### Crystals of the Cu3Au type and their Young's modulus, longitudinal speed of sound, lattice parameter a and Poisson's ratio

For 14 crystals of the Cu3Au type, the table gives Young's modulus, longitudinal speed of sound, lattice parameter a and Poisson's ratio. The values come from r2SCAN calculations run in the unnamed code.

```
crystal,Young's modulus (GPa),longitudinal speed of sound (km/s),a (Å),Poisson's ratio
RhRu3,529,7.006,3.79,0.227
Rh3Ru,450,6.569,3.79,0.247
VRh3,427,6.763,3.77,0.245
PdIr3,389,5.152,3.86,0.300
VPt3,307,4.792,3.90,0.296
Fe3As,176,5.591,3.71,0.313
AlCu3,141,5.441,3.64,0.344
InPd3,116,4.384,4.00,0.379
YGa3,107,4.487,4.25,0.257
ThSc3,81,4.101,4.74,0.247
ThSn3,80,3.536,4.74,0.319
Th3Sc,78,3.067,4.97,0.253
AgAu3,68,3.224,4.11,0.419
LiCd3,40,3.027,4.31,0.353
```

Crystals with a higher longitudinal speed of sound mostly have a smaller lattice parameter a. Compare RhRu3 with AlCu3. RhRu3 has the higher longitudinal speed of sound, 7.006 km/s against 5.441 km/s, and still its lattice parameter a of 3.79 Å is larger than the 3.64 Å of AlCu3. ThSc3 and AgAu3 are another exception. ThSc3 has the higher longitudinal speed of sound (4.101 km/s against 3.224 km/s), yet its lattice parameter a is larger, at 4.74 Å compared with 4.11 Å.